# Defect formation energy and maximum shift of a host atom across carbon vacancies, computed values

The table below lists the defect formation energy and maximum shift of a host atom of 10 carbon vacancies, all calculated with SevenNet-0 in SevenNet.

```
crystal,crystal structure,defect,defect formation energy (eV),max. shift of a host atom (Å)
K2CaC2O6,R-3m,"C vacancy, cell of 32 atoms",7.7,0.6
VGaC2,R3m,"C vacancy (next to 3 Ga and 1 V), cell of 27 atoms",-1.3,0.3
CO2,P4_12_12,"C vacancy, cell of 23 atoms",4.4,0.3
TiCrCN,R3m,"C vacancy, cell of 27 atoms",-0.3,0.2
Ti2CN,R-3m,"C vacancy, cell of 27 atoms",1.1,0.1
Hf3TiC3N,R3m,"C vacancy (site 2 of 3), cell of 31 atoms",1.4,0.1
MgTiCo6C2,P4/mmm,"C vacancy, cell of 39 atoms",1.0,0.1
W5Mo2C7,Cm,"C vacancy (site 6 of 7), cell of 41 atoms",0.5,0.1
TaNb2C3,P-3m1,"C vacancy (next to 3 Nb and 3 Ta), cell of 23 atoms",0.5,0.1
Ta2NbC3,P-3m1,"C vacancy (next to 6 Ta), cell of 23 atoms",0.7,0.1
```

For this set of crystals there is no obvious connection between the defect formation energy and the maximum shift of a host atom. In the defect formation energy column the two ends are the C vacancy in K2CaC2O6 and the C vacancy in VGaC2: the C vacancy in K2CaC2O6 has the highest defect formation energy with 7.7 eV, and the C vacancy in VGaC2 the lowest defect formation energy with -1.3 eV. We treat the defects as neutral, and the defect energies assume that atoms are exchanged with the pure elements.